**Calculated mean nearest-neighbour distance, surface energy and ionisation energy of films that contain silicon**

Using PBEsol as implemented in GPAW, we computed the mean nearest-neighbour distance, surface energy and ionisation energy of 12 films that contain silicon. The table below summarizes these values.

```
crystal	crystal structure	film	mean nearest-neighbour distance (Å)	surface energy (J/m²)	ionisation energy (eV)
Si2Ge3C(11-20)	P3m1	3.7 Å	2.092	0.7	4.847
Si2GeN4(010)	P2_1/m	7.4 Å	1.716	2.6	5.889
LiYSi(10-10)	P-62m	6.0 Å	2.704	1.5	3.068
Si7C(11-20)	P3m1	3.6 Å	2.105	0.8	5.177
SiO2(001)	rutile	4.0 Å	1.668	3.2	6.953
Si5Ge3C2(100)	Imm2	3.5 Å	2.019	0.9	5.088
Si2PbC3(11-20)	P3m1	6.6 Å	1.891	1.7	5.090
TiSiC2(11-20)	P6_3mc	8.1 Å	1.883	2.2	4.335
ZnSiN2(11-20)	R3m	6.1 Å	1.753	1.3	5.697
SiGe5C2(11-20)	P3m1	7.2 Å	2.110	0.7	4.690
Si2C(110)	Imma	6.4 Å	1.806	1.5	4.988
Si2GeC(100)	Pmn2_1	9.7 Å	2.001	0.7	4.900
```

There is a broad tendency for the ionisation energy to be lower in crystals whose mean nearest-neighbour distance is larger. Compare Si7C(11-20) with TiSiC2(11-20). The mean nearest-neighbour distance is larger for Si7C(11-20) (2.105 Å against 1.883 Å), but the ionisation energy of Si7C(11-20) is higher (5.177 eV against 4.335 eV). The highest ionisation energy in the table belongs to SiO2(001) (6.953 eV), and the lowest belongs to LiYSi(10-10) (3.068 eV).